Below are 11 crystals that contain fluorine with their elastic constant C44, shear modulus, elastic constant C11 and longitudinal speed of sound, each calculated with MACE-MPA-0 using MACE.

```
crystal           structure  C44 (GPa)  shear modulus (GPa)  C11 (GPa)  longitudinal speed of sound (km/s)
MnNiF6                  R-3      57.95                42.24       78.0                                 4.8
ZrNiF6                Fm-3m      21.79                38.57      194.5                                 6.4
NiHgF3     cubic perovskite      35.70                37.42      159.9                                 4.5
CsMnF3     cubic perovskite      37.50                30.85       84.6                                 4.5
RbMnF3     cubic perovskite      31.30                30.66       94.1                                 4.9
KMnF3      cubic perovskite      26.90                30.04      105.7                                 5.5
NaMnF3     cubic perovskite      19.09                25.87      116.2                                 5.7
PbF2               fluorite      21.97                24.51      101.5                                 3.6
Pt3PO4F3                 R3      26.47                15.63       34.1                                 2.7
K2PdF4               I4/mmm      14.46                15.53       69.8                                 4.2
Cs2TlMoF6             Fm-3m       3.48                 8.23       56.0                                 2.7
```

- The table shows a tendency for the longitudinal speed of sound to be higher when the elastic constant C11 is higher.
- PbF2 runs against this trend. Its elastic constant C11 is higher than that of MnNiF6 (101.5 GPa against 78.0 GPa), yet its longitudinal speed of sound is lower (3.6 km/s against 4.8 km/s).
- In the series NaMnF3 5.7 km/s, KMnF3 5.5 km/s, RbMnF3 4.9 km/s, CsMnF3 4.5 km/s, one element moves down its group of the periodic table, and the longitudinal speed of sound falls at each step.